This screening covers 13 crystals with the rock-salt structure. For each crystal, the lattice parameter a, maximum zone-centre phonon frequency without LO shift and shear modulus were computed at the LDA level using VASP.

\begin{tabular}{lrrr}
\hline
crystal & a (Å) & max. phonon at Γ, no LO shift (cm⁻¹) & shear modulus (GPa) \\
\hline
CaTe & 6.2215 & 171 & 28 \\
TaC & 4.4250 & 568 & 236 \\
InN & 4.6125 & 286 & 109 \\
LaS & 5.7706 & 275 & 45 \\
BaTe & 6.9008 & 100 & 19 \\
LiCl & 4.9741 & 232 & 27 \\
KF & 5.1688 & 214 & 21 \\
VN & 4.0457 & 414 & 189 \\
VC & 4.0931 & 585 & 235 \\
MgS & 5.1326 & 254 & 58 \\
MgO & 4.1618 & 416 & 137 \\
SrTe & 6.5396 & 125 & 24 \\
ScN & 4.4346 & 318 & 175 \\
\hline
\end{tabular}

The maximum zone-centre phonon frequency without LO shift generally increases with the shear modulus. This holds for most, though not necessarily all, of the crystals. Compare CaTe with LiCl. The shear modulus is 28 GPa for CaTe and 27 GPa for LiCl. The maximum zone-centre phonon frequency without LO shift, however, is 171 cm⁻¹ for CaTe and 232 cm⁻¹ for LiCl, so that of CaTe is lower. The 3 crystals that contain tellurium have a mean shear modulus of 24 GPa. For the others, the mean is 123 GPa. Consider CaTe 28 GPa, SrTe 24 GPa, BaTe 19 GPa. Here one element is replaced by the next one down its group, and the shear modulus decreases every time. The shear modulus of TaC is the highest in this set, at 236 GPa. At the other end, BaTe has a shear modulus of 19 GPa.